**Table of volume per atom and density for elemental crystals**

Each row gives volume per atom and density for one of 9 elemental crystals. The numbers were calculated with PBE, using the unnamed code.

\begin{tabular}{lrrr}
\hline
crystal & structure & volume per atom (Å³) & density (g/cm³) \\
\hline
H & fcc & 3.0 & 0.6 \\
C & Cmc2\_1 & 5.7 & 3.5 \\
Re & Cmcm & 16.0 & 19.4 \\
S & hcp & 17.1 & 3.1 \\
Ga & P4/mmm & 20.1 & 5.8 \\
Mg & P2\_1/m & 23.2 & 1.7 \\
P & I-42d & 25.0 & 2.1 \\
Ca & hcp & 42.3 & 1.6 \\
Cs & Cc & 116.2 & 1.9 \\
\hline
\end{tabular}

The table shows no clear link between density and volume per atom. Density equals the mean atomic mass divided by the volume per atom. With mass in u and volume in Å³, multiply by 1.6605 to get g/cm³.